**Crystals of space group Pmmn that contain oxygen: band gap on the k-point mesh and net spin moment per atom**

We calculated the band gap on the k-point mesh and net spin moment per atom of 18 crystals of space group Pmmn that contain oxygen. The method was r2SCAN, and the program was VASP. The structures used here come from an earlier relaxation with PBE+U. Gaps under 0.1 eV are given as zero. The mean atomic mass comes from the formula alone, not from the calculations.

```
crystal     mean atomic mass (u)  gap on the k-point mesh (eV)  net moment per atom (μB)
V2CdO5                        37                          1.00                      0.00
CaV2O5                        28                          1.10                      0.00
SrNi2O3                       42                          0.00                      0.00
SrCr4O9                       31                          0.21                      0.00
K3Cr2Co2O8                    31                          0.00                      0.03
CaV2NiO7                      28                          0.00                      0.18
Na5VO4                        23                          0.00                      0.20
K2CrSiO5                      26                          0.59                      0.22
SrCaNi4O8                     35                          0.00                      0.29
NaLi4CrO4                     17                          0.82                      0.30
K4NaMnO4                      30                          1.05                      0.40
NaV2O4                        27                          0.00                      0.43
SrTi2Mn2O9                    31                          0.88                      0.43
CaVNiO4                       31                          0.69                      0.43
BaCr3O7                       37                          0.00                      0.55
BaCrNiO4                      45                          0.00                      0.57
Na3Cr4O8                      27                          0.00                      0.73
SrMn4O9                       32                          0.24                      0.86
```

Of the crystals here, 3 contain manganese. For them the mean net spin moment per atom is 0.56 μB, against 0.26 μB for the others. We see no clear link between the net spin moment per atom and the band gap on the k-point mesh in these data.